**Crystals that contain rhodium: volume per atom, elastic constant C33 and elastic constant C44**

For 9 crystals that contain rhodium I have put together the volume per atom, elastic constant C33 and elastic constant C44 below. None of these numbers are measured. They come from MACE-MPA-0 calculations run in MACE 0.3.16. Unlike the other columns, the mean atomic mass is simply worked out from the formula and is not a computed result.

<table>
<tr><th>crystal</th><th>structure</th><th>volume per atom (Å³)</th><th>mean atomic mass (u)</th><th>C33 (GPa)</th><th>C44 (GPa)</th></tr>
<tr><td>Al6RhIr5</td><td>P4/mmm</td><td>13.6</td><td>102.2</td><td>357</td><td>130.9</td></tr>
<tr><td>Li4HgRh2Pb</td><td>R3m</td><td>16.3</td><td>80.2</td><td>122</td><td>15.9</td></tr>
<tr><td>TiAlCuRh</td><td>P4mm</td><td>14.0</td><td>60.3</td><td>157</td><td>79.8</td></tr>
<tr><td>Li4ZnRh2Pb</td><td>R3m</td><td>15.2</td><td>63.3</td><td>131</td><td>18.4</td></tr>
<tr><td>Co2PtRh</td><td>R-3m</td><td>13.4</td><td>104.0</td><td>381</td><td>99.9</td></tr>
<tr><td>AlCu6Rh</td><td>P-6m2</td><td>12.6</td><td>63.9</td><td>256</td><td>40.6</td></tr>
<tr><td>Li4CdRh2Pb</td><td>R3m</td><td>16.3</td><td>69.1</td><td>118</td><td>16.9</td></tr>
<tr><td>AlCuRh</td><td>P3m1</td><td>13.6</td><td>64.5</td><td>265</td><td>53.2</td></tr>
<tr><td>Co3PtRh</td><td>R3m</td><td>12.9</td><td>95.0</td><td>342</td><td>72.3</td></tr>
</table>

- As a rough guide, the crystals whose elastic constant C33 is higher are mostly also the ones whose elastic constant C44 is higher.
- The tendency does not hold for AlCuRh and TiAlCuRh. Although AlCuRh has a higher elastic constant C33 (265 GPa against 157 GPa), its elastic constant C44 (53.2 GPa) is lower than that of TiAlCuRh (79.8 GPa).
- The 3 crystals that contain lead have a mean elastic constant C33 of 124 GPa, the others one of 293 GPa.
- Do not expect a simple trend in Li4ZnRh2Pb 131 GPa, Li4CdRh2Pb 118 GPa, Li4HgRh2Pb 122 GPa: a single element moves down its group, but the elastic constant C33 neither rises nor falls throughout.

Keep in mind that calculations like these don't tell us whether all of these crystals can actually be made. Some of them exist only on paper.